Collected here are 9 crystals of space group I4_1/amd that contain oxygen together with their volume per atom and density, as calculated in UPET with PET-MAD-S 1.6+D3(BJ). The mean atomic mass in the table is not a result of the calculations but follows directly from the formula.

| crystal | volume per atom (Å³) | mean atomic mass (u) | density (g/cm³) |
|---|---|---|---|
| SrCu2O2 | 14.31 | 49.3 | 5.7 |
| HfO2 | 13.97 | 70.2 | 8.3 |
| SiO2 | 8.44 | 20.0 | 3.9 |
| BaCu2O2 | 16.18 | 59.3 | 6.1 |
| ZrO2 | 14.29 | 41.1 | 4.8 |
| SnO2 | 13.58 | 50.2 | 6.1 |
| HfSiO4 | 10.72 | 45.1 | 7.0 |
| YAsO4 | 13.01 | 38.0 | 4.8 |
| TiO2 | 11.24 | 26.6 | 3.9 |

The density rises step by step along TiO2 3.9 g/cm³, ZrO2 4.8 g/cm³, HfO2 8.3 g/cm³, where one element is replaced by the next one down its group. On the whole, the density is higher where the mean atomic mass is higher, although the rule is not strict. One exception is BaCu2O2, which has a higher mean atomic mass than HfSiO4 (59.3 u against 45.1 u) but a lower density (6.1 g/cm³ against 7.0 g/cm³). The atoms of BaCu2O2 are heavier than those of HfSiO4, yet BaCu2O2 is the less dense crystal. The reason is its volume per atom of 16.18 Å³, compared with 10.72 Å³ for HfSiO4, since density is the mean atomic mass divided by this volume.